# Crystals with the Heusler structure, computed Young's modulus, lattice parameter a and Debye temperature

The table lists Young's modulus, lattice parameter a and Debye temperature for 6 crystals with the Heusler structure, calculated with r2SCAN in VASP.

```
crystal  Young's modulus (GPa)  a (Å)  elastic Debye temperature (K)
Cs2BrCl                   23.8  8.476                          147.8
GaFeCo2                  266.3  5.669                          504.7
V2FeMo                   304.4  5.909                          538.1
TiRu2Sn                  307.0  6.255                          463.1
MnCo2Si                  327.5  5.585                          613.2
TaAlFe2                  395.1  5.866                          554.3
```

Lattice parameter a is largest for Cs2BrCl, at 8.476 Å, and smallest for MnCo2Si, at 5.585 Å. As a rule, the lattice parameter a is smaller in crystals whose Debye temperature is higher.

V2FeMo and GaFeCo2 go against this tendency. V2FeMo has the higher Debye temperature (538.1 K against 504.7 K), yet its lattice parameter a is larger: 5.909 Å against 5.669 Å. For the 3 crystals that contain iron, the mean lattice parameter a comes to 5.815 Å. The other crystals give 6.772 Å.